## Crystals that contain rhenium: density of states near the Fermi level, bulk modulus, volume per atom and transverse speed of sound

The density of states near the Fermi level, bulk modulus, volume per atom and transverse speed of sound given here for 6 crystals that contain rhenium are computed values. They come from PBEsol calculations carried out with Quantum ESPRESSO.

```
crystal  structure  DOS within 0.2 eV of the Fermi level (states/eV per atom)  bulk modulus (GPa)  volume per atom (Å³)  transverse speed of sound (km/s)
VRe      CsCl type                                                      0.482               308.6                13.560                              3.22
V2ReW      Heusler                                                      0.429               287.5                13.828                              2.97
ReSi         P2_13                                                      0.643               269.7                13.460                              2.84
ReW      CsCl type                                                      0.861               357.8                15.153                              2.69
TaRe2    CdI2 type                                                      0.761               323.8                15.474                              2.68
TiRe     CsCl type                                                      0.754               247.7                14.639                              2.54
```

Transverse speed of sound and density of states near the Fermi level tend to move in opposite directions. Where the transverse speed of sound is higher, the density of states near the Fermi level is usually lower. The trend does not hold for ReW and TiRe. ReW has a higher transverse speed of sound than TiRe (2.69 km/s and 2.54 km/s). Its density of states near the Fermi level of 0.861 states/eV per atom is still higher than the 0.754 states/eV per atom of TiRe. The transverse speed of sound of VRe is the highest in this set, at 3.22 km/s. At the other end, TiRe has a transverse speed of sound of 2.54 km/s.